### Crystals that contain barium: calculated band gap and density

Calculations with r2SCAN+SOC in the unnamed code have given us the band gap and density of 13 crystals that contain barium, which are set out in the table below. Unlike the other columns, the mean atomic mass was not calculated but taken from the formula of each crystal.

```
crystal             mean atomic mass (u)  band gap (eV)  density (g/cm³)
BaCuSn3 (I4mm)                    111.40            0.0             6.88
BaPdAs (P-6m2)                    106.22            0.0             6.73
BaGa3Cu (I4mm)                     82.01            0.0             6.40
BaCaPb4 (Pnma)                    167.70            0.0             8.23
Ba3ZnN2O (P4/mmm)                  74.48            0.6             5.60
Ba2HfPbO6 (P4/mmm)                 75.63            0.8             8.31
BaNaP (P-62m)                      63.76            1.3             3.72
Ba2Na3SrP3 (Amm2)                  58.24            1.5             3.53
BaNa3Sr2P3 (Amm2)                  52.72            1.6             3.32
BaTiO3 (P4mm)                      46.64            2.2             5.97
BaSrO2 (P-3m1)                     64.24            3.1             5.71
BaSrHfSnO6 (Pmmm)                  61.81            4.3             7.34
Ba2ZrSnO6 (Fm-3m)                  58.06            4.8             6.67
```

In most cases, the crystals whose mean atomic mass is higher are those whose band gap is smaller. Against this trend, BaSrO2 combines a higher mean atomic mass than Ba2Na3SrP3 (64.24 u versus 58.24 u) with a band gap that is larger (3.1 eV versus 1.5 eV). Taking the mean band gap separately, we obtain 2.6 eV for the 6 crystals that contain oxygen and 0.6 eV for all others. The calculations do not establish that all of these crystals can be made, and some of them are purely hypothetical.